### Crystals of space group P-43m that contain oxygen and their band gap and volume per atom

We calculated the band gap and volume per atom of 17 crystals of space group P-43m that contain oxygen with r2SCAN, using VASP 6.6.1. The results are given in the table.

| crystal | band gap (eV) | volume per atom (Å³) |
|---|---|---|
| Hf3TiO8 | 3.822 | 10.6 |
| Ca3ZnO4 | 2.866 | 16.1 |
| MgZn3O4 | 1.826 | 11.8 |
| Au4SO | 1.361 | 20.6 |
| Zr3SiO8 | 4.385 | 10.6 |
| Zr3TiO8 | 3.892 | 10.9 |
| La3ZnO4 | 0.000 | 22.5 |
| CrReO4 | 0.191 | 14.0 |
| Hf3SiO8 | 4.832 | 10.3 |
| Ag4SO | 1.070 | 21.5 |
| Li4SO | 3.263 | 17.1 |
| ZrHf3O8 | 4.860 | 10.9 |
| Zr3HfO8 | 4.612 | 11.1 |
| LaZn3O4 | 0.000 | 14.4 |
| Mg3ZnO4 | 3.372 | 11.8 |
| ZnCd3O4 | 0.183 | 15.2 |
| Hf3SnO8 | 4.702 | 10.9 |

The band gap tends to be smaller in crystals whose volume per atom is larger. Au4SO and LaZn3O4 go against this tendency. The volume per atom of Au4SO is larger (20.6 Å³ against 14.4 Å³), yet its band gap is larger (1.361 eV against 0.000 eV).

At 22.5 Å³, the volume per atom of La3ZnO4 is the largest in the set. The volume per atom of Hf3SiO8 is the smallest, at 10.3 Å³. Crystals that contain sulfur (3 of them) have a mean volume per atom of 19.7 Å³, compared with 12.9 Å³ for the others.